# Calculated density, maximum atomic spin moment and volume per atom of crystals of three elements

We report the density, maximum atomic spin moment and volume per atom of 12 crystals of three elements. The values were obtained from optB86b-vdW calculations in VASP. The mean atomic mass follows from the formula alone and does not come from the calculations.

| crystal | density (g/cm³) | mean atomic mass (u) | max. spin moment of an atom (μB) | volume per atom (Å³) |
|---|---|---|---|---|
| SrTi2Si2 (P-3m1) | 3.382 | 47.90 | 0.7 | 23.5 |
| Ti2FeS4 (spinel) | 3.759 | 39.97 | 2.6 | 17.7 |
| Cr2FeS4 (spinel) | 3.973 | 41.15 | 3.0 | 17.2 |
| CdCuO2 (R3m) | 6.258 | 51.99 | 0.0 | 13.8 |
| VGe2Pb (P4/mmm) | 7.015 | 100.85 | 1.5 | 23.9 |
| Co2SiGe (P2_1/m) | 7.346 | 54.65 | 0.3 | 12.4 |
| AlFe2Mo (I4/mmm) | 7.870 | 58.66 | 1.0 | 12.4 |
| Zr2FeNi3 (R-3m) | 8.363 | 69.06 | 0.9 | 13.7 |
| Mn3SnC (Pm-3m) | 8.461 | 59.11 | 1.1 | 11.6 |
| FeNiGe (P6_3/mmc) | 8.621 | 62.39 | 2.2 | 12.0 |
| Zr2FePd3 (R-3m) | 9.325 | 92.93 | 2.5 | 16.5 |
| AlFe2W (I4/mmm) | 10.820 | 80.63 | 0.9 | 12.4 |

Across the table, the maximum atomic spin moment spans from 0.0 μB for CdCuO2 up to 3.0 μB for Cr2FeS4. In this table, the volume per atom and the maximum atomic spin moment show no clear relation. Separating the 7 crystals that contain iron from the rest gives mean maximum atomic spin moment values of 1.9 μB and 0.7 μB, respectively.